Computed band gap and mean nearest-neighbour distance of sheets that contain gallium

The table that follows gives calculated values of band gap and mean nearest-neighbour distance for 6 sheets that contain gallium. All calculations were run in GPAW with PBEsol+D3.

| crystal | form | band gap (eV) | mean nearest-neighbour distance (Å) |
|---|---|---|---|
| GaN | single layer | 2.039 | 1.873 |
| GaInS2 | 2 layers | 1.528 | 2.425 |
| Ga2TeSe | single layer | 1.288 | 2.491 |
| GaInSeS | parallel, Se over S | 1.274 | 2.489 |
| GaTe | 2 layers | 0.776 | 2.536 |
| GaTlTeSe | 3 layers | 0.000 | 2.634 |

The band gap ranges from 0.000 eV for GaTlTeSe to 2.039 eV for GaN. Crystals with a larger band gap tend to have a smaller mean nearest-neighbour distance. A comparison of Ga2TeSe with GaInSeS runs the other way. With 1.288 eV against 1.274 eV, the band gap of Ga2TeSe is larger, while its mean nearest-neighbour distance, 2.491 Å against 2.489 Å, is larger. The 3 crystals that contain tellurium have a mean band gap of 0.688 eV, compared with 1.614 eV for the rest.